**Table of distance to the site's neighbours, density of states near the Fermi level and change in volume per atom for point defects in crystals that contain selenium**

For each of 19 point defects in crystals that contain selenium, the following table gives the distance to the site's neighbours, density of states near the Fermi level and change in volume per atom as calculated with rev-vdW-DF2 in VASP.

```
crystal      crystal structure                      defect  mean distance to neighbours (Å)  DOS within 0.4 eV of the Fermi level (states/eV per atom)  change in volume (%)
ZrSe3                   P2_1/m                      25% La                             3.02                                                       0.38                  6.12
VSnSe4                    P2/m                      25% Br                             2.88                                                       0.54                  5.31
TaWSe4                   P-6m2  Te-doped, cell of 24 atoms                             2.78                                                       0.37                  1.75
ZrPt2Te3Se3                 Cm                    16.7% In                             2.87                                                       0.32                  1.72
PtTeSe                    C2/m                    8.33% In                             2.75                                                       0.34                  1.63
NbVSe2S2                  P3m1  Br-doped, cell of 24 atoms                             2.73                                                       0.65                  1.37
TaWSeS3                   P3m1  Te-doped, cell of 36 atoms                             2.73                                                       0.35                  0.92
VSnSe2S2                 P-3m1  Sb-doped, cell of 24 atoms                             2.61                                                       0.48                  0.55
TaW3Se8                  P-6m2  Mo-doped, cell of 36 atoms                             2.55                                                       0.23                 -0.05
TiTeSe                   P-6m2                      25% Nb                             2.63                                                       0.75                 -0.18
TiMo3Te5Se3               P3m1  As-doped, cell of 36 atoms                             2.55                                                       0.38                 -0.20
TiPtTe2Se2                  Pm   S-doped, cell of 24 atoms                             2.43                                                       0.34                 -0.65
Sn4TeSe4S3                P3m1                    11.1% As                             2.75                                                       0.32                 -0.82
Pt3TeSe2S3                  Cm  Fe-doped, cell of 27 atoms                             2.40                                                       0.32                 -1.40
MoSnSe4                  P-6m2  As-doped, cell of 24 atoms                             2.60                                                       0.35                 -1.90
Hf4TeSe7                  P3m1                    14.3% Cl                             2.65                                                       0.27                 -2.04
W3MoTe4Se4                  Pm                      25% Br                             2.62                                                       0.30                 -2.39
ZrVSe2S2                 P-3m1   N-doped, cell of 24 atoms                             2.06                                                       0.44                 -3.44
Pd2Se3S                     Pc                    8.33% As                             2.50                                                       0.55                 -7.09
```

With 6.12 %, ZrSe3 with 25% La shows the largest change in volume per atom in the table, while the smallest change in volume per atom, -7.09 %, belongs to Pd2Se3S with 8.33% As. Crystals with a larger change in volume per atom tend to have a larger distance to the site's neighbours as well. One deviation concerns Mo-doped TaW3Se8 and Hf4TeSe7 with 14.3% Cl, where the change in volume per atom is larger for Mo-doped TaW3Se8 (-0.05 %, compared with -2.04 % for Hf4TeSe7 with 14.3% Cl) but the distance to the site's neighbours of Mo-doped TaW3Se8 (2.55 Å) is smaller than that of Hf4TeSe7 with 14.3% Cl (2.65 Å).